Crystals that contain platinum: elastic constant C12, formation energy and elastic constant C13

The table below lists the elastic constant C12, formation energy and elastic constant C13 of 10 crystals that contain platinum, calculated with PET-OMat-S in UPET 0.3.1.

```
crystal            C12 (GPa)  formation energy (eV/atom)  C13 (GPa)
PdPtW6 (P4/mmm)        225.0                       0.099      227.2
ZnPt6Sn (P4/mmm)       139.8                      −0.361      176.4
Co2Ni9Pt (P4/mmm)      157.0                      −0.015      161.1
Ga2FePt4Re (R-3m)      206.9                      −0.074      157.7
Ni3PtSiGe (P3m1)       198.6                      −0.392      139.6
MnAl2FePt4 (R-3m)      174.4                      −0.615      130.8
Fe2CoPt5 (P4/mmm)       66.2                      −0.198      128.5
Fe4CoPt5 (P4/mmm)       45.6                      −0.204      124.0
LaNiPtSi2 (I4mm)        68.4                      −0.878       97.7
Fe6Ni5Pt (P4/mmm)      −40.2                      −0.068       65.8
```

In the table, PdPtW6 has the highest elastic constant C12 and Fe6Ni5Pt the lowest, with values of 225.0 GPa and −40.2 GPa respectively. In most cases, a crystal with a higher elastic constant C12 also has a higher elastic constant C13, though this should be read as a tendency rather than a strict rule. Ni3PtSiGe is one case that doesn't fit. Its elastic constant C12 of 198.6 GPa is higher than the 139.8 GPa of ZnPt6Sn. Its elastic constant C13 of 139.6 GPa is lower than the 176.4 GPa of ZnPt6Sn.